# Calculated density and effective electron mass of crystals of three elements

Below are 14 crystals of three elements with their density and effective electron mass, each calculated with HSE06 using VASP.

```
crystal          structure  density (g/cm³)  electron mass (mₑ)
HfIrAs        half-Heusler            13.30               0.068
HfIrSb        half-Heusler            13.28               0.300
HfZnN2                R-3m            10.20               0.513
SrBi2O6              P-31m             6.94               0.401
ScRhS         half-Heusler             5.89               0.114
CuBSe2               I-42d             5.69               0.389
SrSiO3    cubic perovskite             5.58               0.330
ZnGeSb2              I-42d             5.53               0.029
Ca3SnSe4             Pm-3m             4.33               0.072
YVO4              I4_1/amd             4.26               1.085
MgSiO3                Cmcm             4.13               0.385
CaMg2Se3             P-3m1             4.06               0.357
ScAgS2               I-42d             3.68               0.848
NaInS2               I-42d             3.12               0.296
```

The effective electron mass ranges from 0.029 mₑ for ZnGeSb2 to 1.085 mₑ for YVO4. No clear pattern connects the densities in this table with the effective electron masses. A similar density does not mean a similar effective electron mass: Ca3SnSe4 has 4.33 g/cm³ and 0.072 mₑ, YVO4 has 4.26 g/cm³ and 1.085 mₑ.